Crystals of the CsCl type that contain cobalt and their maximum zone-centre phonon frequency without LO shift, elastic constant C11 and lattice parameter a

We calculated the maximum zone-centre phonon frequency without LO shift, elastic constant C11 and lattice parameter a of 10 crystals of the CsCl type that contain cobalt with PET-OMat-S in UPET. The results are collected in the table below.

| crystal | max. phonon at Γ, no LO shift (cm⁻¹) | C11 (GPa) | a (Å) |
|---|---|---|---|
| CoCu | 266 | 148 | 2.8299 |
| HfCo | 162 | 233 | 3.1580 |
| FeCo | 240 | 232 | 2.8422 |
| AlCo | 326 | 260 | 2.8512 |
| GaCo | 227 | 205 | 2.8827 |
| CoPt | 187 | 90 | 3.0043 |
| MnCo | 264 | 264 | 2.8506 |
| CoGe | 169 | 176 | 2.9267 |
| ZnCo | 259 | 172 | 2.8802 |
| TiCo | 219 | 221 | 2.9823 |

Of all crystals in the table, MnCo has the highest elastic constant C11 and CoPt the lowest. Knowing the maximum zone-centre phonon frequency without LO shift of a crystal in this table does not tell us much about its elastic constant C11. The maximum zone-centre phonon frequency without LO shift of CoCu is 266 cm⁻¹ and that of MnCo is 264 cm⁻¹, almost the same. Their elastic constants C11, 148 GPa and 264 GPa, differ clearly.